# Computed outward shift of the neighbours, maximum shift of a host atom, defect formation energy and density of states near the Fermi level of point defects in crystals that contain germanium

For 8 point defects in crystals that contain germanium, we calculated the outward shift of the neighbours, maximum shift of a host atom, defect formation energy and density of states near the Fermi level with r2SCAN in VASP, and the results are collected below.

| crystal | crystal structure | defect | mean outward shift of neighbours (Å) | max. shift of a host atom (Å) | defect formation energy (eV) | DOS within 0.4 eV of the Fermi level (states/eV per atom) |
|---|---|---|---|---|---|---|
| Ge3Sn | P3m1 | Sn-on-Ge antisite (site 2 of 6), cell of 32 atoms | 0.1 | 0.134 | 0.23 | 0.156 |
| SnGeSiC | P6_3mc | C vacancy, cell of 31 atoms | -0.6 | 0.596 | 0.35 | 0.126 |
| Li2Ga2SiGe | P-4m2 | Ge-on-Ga antisite, cell of 24 atoms | 0.0 | 0.053 | 1.14 | 0.167 |
| Li2AuGe | F-43m | Li vacancy (next to 4 Au and 4 Li), cell of 31 atoms | -0.2 | 0.491 | 1.26 | 0.261 |
| WMo3Si4Ge4 | P4mm | Ge vacancy (next to 5 Ge, 4 Mo and 1 W), cell of 23 atoms | 0.0 | 0.184 | 1.71 | 0.375 |
| Nb2Mo2Si5Ge3 | Amm2 | Ge vacancy (site 3 of 3), cell of 35 atoms | 0.0 | 0.080 | 2.63 | 0.360 |
| Ge | diamond | Ge vacancy, cell of 31 atoms | -0.3 | 0.252 | 2.99 | 0.199 |
| TiSiGe | Fdd2 | Ti vacancy, cell of 35 atoms | 0.0 | 0.145 | 3.71 | 0.402 |

- Broadly speaking, crystals whose defect formation energy is higher mostly have a higher density of states near the Fermi level too.
- This does not hold for the Ge vacancy in Ge and the Ge vacancy in WMo3Si4Ge4. The defect formation energy of the Ge vacancy in Ge is higher (2.99 eV against 1.71 eV), but its density of states near the Fermi level of 0.199 states/eV per atom is lower than the 0.375 states/eV per atom of the Ge vacancy in WMo3Si4Ge4.
- In this set, the C vacancy in SnGeSiC has the lowest density of states near the Fermi level, at 0.126 states/eV per atom, and the Ti vacancy in TiSiGe the highest density of states near the Fermi level, at 0.402 states/eV per atom.

The defects carry no charge, and atoms are exchanged with the pure elements when computing their energies.